A worked example: mean nearest-neighbour distance, density of states near the Fermi level and layer spacing in sheets that contain sulfur

We calculated the mean nearest-neighbour distance, density of states near the Fermi level and layer spacing of 13 sheets that contain sulfur with LDA, running the calculations in CP2K 2026.2. The table gathers the results.

```
crystal,form,mean nearest-neighbour distance (Å),DOS within 0.2 eV of the Fermi level (states/eV per atom),layer spacing (Å)
VS2,2 layers,2.31,0.70,5.7793
ZrMoS4,2 layers,2.43,0.61,5.8649
TiSeS,5 layers,2.42,0.26,5.7373
MoSnS4,2 layers,2.42,0.33,5.5611
GeSb2S4,"turned 180°, S over Sb",2.63,0.09,12.3009
SiSnTe2S2,2 layers,2.49,0.33,6.2570
ZrSnS4,3 layers,2.53,0.14,5.6116
TiSnSe2S2,2 layers,2.48,0.25,5.7994
TiMoS4,2 layers,2.38,0.55,5.7613
MoSO,2 layers,2.23,0.47,7.7415
CoMoSe2S2,2 layers,2.30,0.71,5.8337
TiS2,4 layers,2.38,0.21,5.4594
VMoS4,3 layers,2.33,0.51,5.8316
```

In this table, density of states near the Fermi level and mean nearest-neighbour distance tend to pull against each other, with a higher density of states near the Fermi level in most cases pairing with a smaller mean nearest-neighbour distance. The trend breaks for ZrMoS4 and TiS2: ZrMoS4 has a higher density of states near the Fermi level (0.61 states/eV per atom, against 0.21 states/eV per atom for TiS2), but the mean nearest-neighbour distance of ZrMoS4 is larger, at 2.43 Å against 2.38 Å. We can also point to VS2 and MoSO as an exception. The values of density of states near the Fermi level are 0.70 states/eV per atom and 0.47 states/eV per atom, so VS2 has the higher density of states near the Fermi level. Its mean nearest-neighbour distance, though, is larger than that of MoSO, with 2.31 Å against 2.23 Å. Averaged over the 6 crystals that contain molybdenum, the density of states near the Fermi level is 0.53 states/eV per atom, compared with 0.28 states/eV per atom for the remaining crystals.